The table lists the formation energy and net spin moment per atom of 6 crystals that contain manganese, all calculated with PBE in VASP 6.6.1.

| crystal | formation energy (eV/atom) | net moment per atom (μB) |
|---|---|---|
| BaCaMn2O6 (P4/mmm) | -2.17 | 0.600 |
| MnPd2Sb (Pm-3m) | -0.26 | 1.083 |
| NbMn10Bi5 (I422) | 0.48 | 2.083 |
| MnO2 (fluorite) | -1.25 | 1.000 |
| Li2MnZnO4 (P-6m2) | -1.66 | 0.375 |
| MnFeCo2 (P2/m) | 0.06 | 2.155 |

As the formation energy grows, the net spin moment per atom tends to grow with it, though not in every case. NbMn10Bi5 and MnFeCo2 go against this tendency. NbMn10Bi5 has the higher formation energy (0.48 eV/atom against 0.06 eV/atom), yet its net spin moment per atom, 2.083 μB, is smaller than that of MnFeCo2, 2.155 μB.